## Calculated minimum optical phonon frequency, volume per atom and band gap of crystals that contain selenium

We report the minimum optical phonon frequency, volume per atom and band gap of 7 crystals that contain selenium, calculated at the PBE+D3(BJ) level with CP2K.

\begin{tabular}{lrrr}
\hline
crystal & min. optical phonon at Γ (cm⁻¹) & volume per atom (Å³) & band gap (eV) \\
\hline
Li2Se (antifluorite) & 307.99 & 16.9 & 3.24 \\
K8SeS3 (Pm-3m) & 74.49 & 33.8 & 2.36 \\
Hg6Te3SeS2 (P31m) & 11.11 & 31.4 & 0.00 \\
LaAlSe3 (I-4m2) & 12.41 & 29.3 & 0.00 \\
CdSnTeSe (Pmm2) & 40.53 & 28.2 & 0.00 \\
Hg2SeS (P3m1) & 11.92 & 28.0 & 0.00 \\
Ag2Se (I4/mmm) & 84.49 & 21.1 & 0.00 \\
\hline
\end{tabular}

A larger band gap mostly goes with a higher minimum optical phonon frequency, though not in every case. An exception is K8SeS3, whose band gap of 2.36 eV exceeds that of Ag2Se (0.00 eV), yet whose minimum optical phonon frequency (74.49 cm⁻¹) is lower than that of Ag2Se (84.49 cm⁻¹).